Calculated surface energy, electron affinity, band gap and mean nearest-neighbour distance of 6 films that contain calcium (PBEsol, Quantum ESPRESSO 7.5).

```
crystal          crystal structure    film  surface energy (J/m²)  electron affinity (eV)  band gap (eV)  mean nearest-neighbour distance (Å)
CaScTlN2(11-20)                R3m   5.1 Å                    1.4                     2.6           1.17                                2.126
BaCa2F6(10-10)               P-3m1  10.5 Å                    0.5                     1.2           5.74                                2.289
CaCd2P2(11-20)               P-3m1   4.3 Å                    0.8                     3.5           1.17                                2.612
CaCl2(001)                    Pnnm   4.1 Å                    0.3                     2.3           5.64                                2.599
CaMgO4(001)                 P2_1/c  10.3 Å                    0.7                     1.5           3.08                                1.725
BaCaS2(11-20)                 R-3m   8.5 Å                    0.7                     2.1           2.08                                2.786
```

The electron affinity is largest for CaCd2P2(11-20) (3.5 eV) and smallest for BaCa2F6(10-10) (1.2 eV). A larger electron affinity tends to go with a smaller band gap, with some exceptions. CaCl2(001) is an exception: its electron affinity is larger than that of CaMgO4(001) (2.3 eV against 1.5 eV), yet its band gap is larger (5.64 eV against 3.08 eV).